# Computed elastic constant C33, effective hole mass and elastic constant C13 across crystals of two elements

The table below lists the elastic constant C33, effective hole mass and elastic constant C13 of 8 crystals of two elements, calculated with PBE in GPAW 26.7.0.

```
crystal           C33 (GPa)  hole mass (mₑ)  C13 (GPa)
GeO2 (rutile)        520.30           1.340      157.6
SnO2 (rutile)        383.62           1.467      129.7
Si3N4 (P6_3/m)       516.87           1.037      107.1
SiC (wurtzite)       531.87           0.706       52.3
Si3Ge (P3m1)         191.26           0.193       29.3
Si3Ge7 (R3m)         151.53           0.067       27.2
MgTe (wurtzite)       55.94           0.459       23.4
Li3Sb (P6_3/mmc)      74.38           0.432        2.3
```

Effective hole mass ranges from 0.067 mₑ for Si3Ge7 up to 1.467 mₑ for SnO2. As a general tendency, a larger effective hole mass goes with a higher elastic constant C13 in this table. Against the tendency, MgTe shows a larger effective hole mass than Si3Ge (0.459 mₑ vs. 0.193 mₑ), while its elastic constant C13 is lower (23.4 GPa vs. 29.3 GPa). Comparing Li3Sb with Si3Ge7 gives another exception. The effective hole mass is larger for Li3Sb (0.432 mₑ, compared with 0.067 mₑ for Si3Ge7), yet the elastic constant C13 of Li3Sb is lower (2.3 GPa, compared with 27.2 GPa for Si3Ge7).